Below are the maximum gap near the Fermi level, change in volume per atom and maximum atomic spin moment of 8 point defects in crystals that contain oxygen, all calculated in VASP 6.6.1 at the PBEsol level.

| crystal | crystal structure | defect | max. gap near the Fermi level (eV) | change in volume (%) | max. spin moment of an atom (μB) |
|---|---|---|---|---|---|
| Ga2O3 | C2/m | 12.5% Hg | 1.33 | 4.98 | 0.17 |
| SiCO4 | I4_1md | 12.5% Ga | 3.54 | 4.92 | 0.34 |
| ZnCdSiO4 | I2_12_12_1 | In-doped, cell of 28 atoms | 1.57 | 4.70 | 0.16 |
| Ba2TiSnO6 | Fm-3m | 4.17% P | 1.35 | 3.91 | 0.31 |
| HfO2 | Pca2_1 | 6.25% N | 2.95 | 0.68 | 0.49 |
| Gd2SO2 | P-3m1 | 8.33% N | 1.76 | 0.24 | 6.78 |
| LiH2BrO | Cmcm | Se-doped, cell of 40 atoms | 3.44 | -0.08 | 0.45 |
| GdBi2IO4 | P4/mmm | Y-doped, cell of 32 atoms | 1.36 | -0.36 | 6.78 |

Ga2O3 with 12.5% Hg has the largest change in volume per atom in the table, 4.98 %, and Y-doped GdBi2IO4 the smallest, -0.36 %. The maximum atomic spin moment mostly falls as the change in volume per atom rises: a larger change in volume per atom tends to come with a smaller maximum atomic spin moment. The trend fails for Ga2O3 with 12.5% Hg against In-doped ZnCdSiO4. With the larger change in volume per atom (4.98 % against 4.70 %), Ga2O3 with 12.5% Hg has the larger maximum atomic spin moment (0.17 μB against 0.16 μB).